Summary: band gap and formation energy of crystals that contain lutetium

The table lists the band gap and formation energy of 11 crystals that contain lutetium, which I calculated with PBE+D3(BJ) in CP2K. The mean atomic mass is taken from the formula and is not an output of the calculations.

| crystal | structure | band gap (eV) | formation energy (eV/atom) | mean atomic mass (u) |
|---|---|---|---|---|
| CsLuS2O8 | C2/m | 5.550 | -2.085 | 42 |
| CsLuC2O6 | C2/c | 4.383 | -2.155 | 43 |
| LaLuO3 | P3m1 | 4.108 | -3.448 | 72 |
| LuAl2GaO6 | R3 | 4.033 | -2.822 | 39 |
| Lu2AlGaO6 | C2/m | 3.337 | -2.935 | 54 |
| Lu2MgS4 | spinel | 1.739 | -2.033 | 72 |
| KLuSn2O6 | P4/mmm | 0.975 | -1.897 | 55 |
| Lu4MgHgS8 | F-43m | 0.821 | -1.855 | 84 |
| Lu2HgS4 | spinel | 0.303 | -1.679 | 97 |
| LaLuTe6 | Amm2 | 0.000 | -0.959 | 135 |
| NaLuBiI | P4/mmm | 0.000 | -1.004 | 133 |

Lu2AlGaO6 and KLuSn2O6 have nearly the same mean atomic mass (54 u and 55 u) but clearly different band gaps (3.337 eV and 0.975 eV). Crystals with a higher mean atomic mass mostly have a smaller band gap. CsLuC2O6 and LuAl2GaO6 go against this. CsLuC2O6 has the higher mean atomic mass of the two (43 u against 39 u), but its band gap of 4.383 eV is larger than the 4.033 eV of LuAl2GaO6.